# Crystals of space group Pmma that contain cobalt compared by volume per atom and shear modulus

Using MACE at the MACE-MPA-0 level, we computed the volume per atom and shear modulus of 9 crystals of space group Pmma that contain cobalt. The table collects these results.

| crystal | volume per atom (Å³) | shear modulus (GPa) |
|---|---|---|
| FeCoNi2 | 11.211 | 93 |
| Fe3Co2Rh | 12.389 | 92 |
| TiAl2Co3 | 12.129 | 91 |
| CoPt | 13.472 | 90 |
| Mn2Fe3Co3 | 11.550 | 73 |
| TaAl2Co3 | 12.629 | 71 |
| Co3PdSiGe | 12.309 | 66 |
| Y2MnCo2Ni | 15.819 | 36 |
| Al4CdCo | 16.479 | 32 |

The shear modulus ranges from 32 GPa for Al4CdCo to 93 GPa for FeCoNi2. Crystals with a higher shear modulus mostly have a smaller volume per atom, although this is a tendency rather than a strict rule.

The tendency does not hold for Fe3Co2Rh and Mn2Fe3Co3. The shear modulus of Fe3Co2Rh is higher, 92 GPa against 73 GPa, but its volume per atom, 12.389 Å³, is larger than that of Mn2Fe3Co3, 11.550 Å³. If we take only the 3 crystals that contain iron, we find a mean shear modulus of 86 GPa, compared with 64 GPa for all others.